How crystals of space group I-42m that contain oxygen compare in band gap and effective hole mass

For 11 crystals of space group I-42m that contain oxygen, we calculated the band gap and effective hole mass. The calculations used PBE and were carried out in CP2K. The geometries used here were relaxed in advance with r2SCAN. The mean atomic mass is not a computed result. It follows directly from each formula.

| crystal | band gap (eV) | hole mass (mₑ) | mean atomic mass (u) |
|---|---|---|---|
| SrAl2SnO6 | 1.06 | 1.2 | 36 |
| SrTiAl2O6 | 1.40 | 1.0 | 29 |
| LuScIn2O6 | 1.74 | 0.8 | 55 |
| SrZrAl2O6 | 2.87 | 1.0 | 33 |
| LuScAl2O6 | 3.01 | 1.1 | 37 |
| BaZr2PbO6 | 3.32 | 1.2 | 62 |
| CaZr2PbO6 | 3.33 | 1.2 | 53 |
| NaLaZr2O6 | 3.67 | 1.2 | 44 |
| K3VO4 | 3.77 | 5.7 | 29 |
| ZrHf2SnO8 | 3.93 | 1.6 | 58 |
| NaLaHf2O6 | 4.08 | 1.2 | 61 |

The effective hole mass and the band gap mostly move together. A larger effective hole mass usually comes with a larger band gap. Compare SrAl2SnO6 with SrZrAl2O6. The effective hole mass is 1.2 mₑ for SrAl2SnO6 and 1.0 mₑ for SrZrAl2O6. The band gap is 1.06 eV for SrAl2SnO6 and 2.87 eV for SrZrAl2O6. So SrAl2SnO6 has the larger effective hole mass but the smaller band gap. Split the table in two. The 3 crystals that contain strontium average 1.78 eV in band gap, and the remaining ones average 3.36 eV. At the top of the band gap scale sits NaLaHf2O6, with 4.08 eV. At the bottom sits SrAl2SnO6, with 1.06 eV.